## Change in volume per atom, distance to the site's neighbours and density of states near the Fermi level of point defects in crystals that contain carbon

Below you'll find change in volume per atom, distance to the site's neighbours and density of states near the Fermi level for 17 point defects in crystals that contain carbon. These are calculated values. I used VASP with PBEsol.

```
crystal,crystal structure,defect,change in volume (%),mean distance to neighbours (Å),DOS within 0.4 eV of the Fermi level (states/eV per atom)
Nb4InC3,P6_3/mmc,25% Zn,-1.2,2.9834,0.283
Ti5TaAl2C4,P3m1,25% Zn,-0.2,2.9500,0.349
Zr2Hf2C3,R3m,16.7% Cl,6.4,2.8649,0.486
Ta2Nb2CN3,Cm,25% Bi,6.0,2.4123,0.349
ZrTi2CN2,I4mm,"S-doped, cell of 30 atoms",3.8,2.3824,0.329
ZrHfC2,R-3m,"O-doped, cell of 28 atoms",-0.3,2.3619,0.159
Hf2Nb2CN3,Pm,"16.7% O, −0.75% biaxial strain in the (001) plane",0.3,2.3169,0.284
WC,WC type,"Cl-doped, cell of 36 atoms",2.0,2.3068,0.137
W2C,P-31m,"S-doped, cell of 27 atoms",3.0,2.2922,0.580
ZrTa7C8,P2/m,6.25% N,-0.3,2.2685,0.296
TaC,rock salt,"Nb-doped, cell of 32 atoms",0.0,2.2325,0.311
Ti2CS,P6_3/mmc,"Hf-doped, cell of 32 atoms",1.4,2.2159,0.290
Nb2C,CdI2 type,"25% N, −1% biaxial strain in the (0001) plane",-0.6,2.1627,0.443
MoC,WC type,5.56% Fe,-1.2,2.1380,0.240
MoSiC2,P-4m2,25% B,3.6,2.0690,0.571
Hf2SiC,Imm2,"B-doped, cell of 32 atoms",0.8,2.0685,0.654
Si7C,P-4m2,"N-doped, cell of 32 atoms",-0.2,2.0573,0.125
```

For distance to the site's neighbours, Nb4InC3 with 25% Zn is at the top with 2.9834 Å. N-doped Si7C is at the bottom with 2.0573 Å. In this set, change in volume per atom and distance to the site's neighbours look unrelated. The distance to the site's neighbours is almost equal for MoSiC2 with 25% B (2.0690 Å) and N-doped Si7C (2.0573 Å). The change in volume per atom is not. It is 3.6 % for MoSiC2 with 25% B and −0.2 % for N-doped Si7C.